## Calculated lattice parameter b, lattice parameter c, maximum zone-centre phonon frequency without LO shift and density of states at the Fermi level of crystals of space group P2/m

For each of 7 crystals of space group P2/m, the table lists the lattice parameter b, lattice parameter c, maximum zone-centre phonon frequency without LO shift and density of states at the Fermi level. These are computed values, obtained with PBE+D3(BJ) as implemented in the unnamed plane-wave code.

| crystal | b (Å) | c (Å) | max. phonon at Γ, no LO shift (cm⁻¹) | DOS at the Fermi level (states/eV per atom) |
|---|---|---|---|---|
| HfPtTe4 | 4.00 | 6.68 | 169.8 | 0.4 |
| ZrSnSe4 | 3.77 | 6.71 | 243.4 | 0.2 |
| HfSnSe2S2 | 3.69 | 6.56 | 307.2 | 0.1 |
| TiSnSe4 | 3.64 | 6.59 | 272.9 | 0.3 |
| TaSnSe4 | 3.63 | 6.77 | 218.5 | 0.5 |
| TaSnS4 | 3.51 | 6.47 | 342.6 | 0.5 |
| NbPtS4 | 3.50 | 5.96 | 335.8 | 0.7 |

Of the crystals in the table, NbPtS4 has the highest density of states at the Fermi level (0.7 states/eV per atom) and HfSnSe2S2 the lowest (0.1 states/eV per atom). There is a tendency for the density of states at the Fermi level to be lower when the lattice parameter b is larger. The tendency does not hold for HfPtTe4 and HfSnSe2S2. With 4.00 Å against 3.69 Å, HfPtTe4 has the larger lattice parameter b, but with 0.4 states/eV per atom against 0.1 states/eV per atom, its density of states at the Fermi level is higher. If we separate the 4 crystals that contain selenium from the rest, their mean density of states at the Fermi level is 0.3 states/eV per atom, against 0.5 states/eV per atom for the rest.